Results for point defects in crystals that contain zirconium: outward shift of the neighbours and defect formation energy

The table lists the outward shift of the neighbours and defect formation energy of 14 point defects in crystals that contain zirconium, as calculated with SevenNet-l3i5 in SevenNet 0.13.0.

| crystal | crystal structure | defect | mean outward shift of neighbours (Å) | defect formation energy (eV) |
|---|---|---|---|---|
| ZrHf2TaO8 | Amm2 | O vacancy (site 2 of 6), cell of 23 atoms | −0.32 | 4.2 |
| ZrCuSi2 | P4/nmm | Zr vacancy, cell of 31 atoms | −0.10 | 4.0 |
| ZrSiO4 | F-43m | Si vacancy, cell of 23 atoms | −0.10 | 13.9 |
| ZrCo2 | cubic Laves | Co-on-Zr antisite, cell of 24 atoms | −0.06 | 1.6 |
| ScZrCo4 | F-43m | Co vacancy, cell of 23 atoms | −0.05 | 1.7 |
| Zr2SiGeO8 | I-4 | Si-on-Zr antisite (site 2 of 2), cell of 24 atoms | −0.05 | 5.2 |
| ZrSi5N8 | I-4 | N vacancy (next to 3 Si), cell of 27 atoms | −0.03 | 4.8 |
| ZrHf3N4 | Pm-3m | N vacancy (next to 6 Hf), cell of 31 atoms | −0.02 | 3.0 |
| ZrTiInN | P-6m2 | In vacancy (next to 6 In and 6 Ti), cell of 31 atoms | 0.01 | 1.9 |
| ZrTa2C3 | P-3m1 | Zr vacancy, cell of 23 atoms | 0.04 | 5.5 |
| ZrTi3Si8 | Cm | Zr-on-Ti antisite (site 1 of 2), cell of 24 atoms | 0.06 | 0.0 |
| Zr2HfMoB8 | Pmmm | B vacancy (site 1 of 2), cell of 23 atoms | 0.07 | 1.5 |
| Ba2ZrTiO6 | Fm-3m | Ba vacancy, cell of 39 atoms | 0.08 | 7.9 |
| ZrTi3O8 | Pm | O vacancy (site 3 of 8), cell of 23 atoms | 0.11 | 5.9 |

At the top of the range in outward shift of the neighbours stands the O vacancy in ZrTi3O8 with 0.11 Å. At the bottom stands the O vacancy in ZrHf2TaO8 with −0.32 Å. Within this set, the outward shift of the neighbours and the defect formation energy vary without a clear connection. Among the listed crystals, 4 contain titanium. Their mean outward shift of the neighbours is 0.07 Å, compared with −0.06 Å for the rest. The defect energies refer to the pure elements as the source and sink of exchanged atoms. The defects are neutral.